The table below lists lattice parameter a, transverse speed of sound and elastic constant C44 for 7 crystals of space group P6/mmm that contain gallium, calculated with PET-OMat-S in UPET 0.3.1.

```
crystal    a (Å)  transverse speed of sound (km/s)  C44 (GPa)
LaYGa4Rh6   5.63                             2.865         70
YGa2        4.22                             2.862         56
HfMn6Ga6    5.05                             2.773         64
SrTiGa4     4.23                             2.416         37
CaTiGa4     4.36                             2.405         50
LaTiGa4     4.39                             2.393         68
BaTiGa4     4.31                             2.122         38
```

Sorting by lattice parameter a roughly sorts by elastic constant C44 as well, with a larger lattice parameter a usually meaning a higher elastic constant C44. BaTiGa4 and YGa2 do not fit the tendency. The lattice parameter a of BaTiGa4 is larger (4.31 Å against 4.22 Å), while its elastic constant C44 is lower (38 GPa against 56 GPa).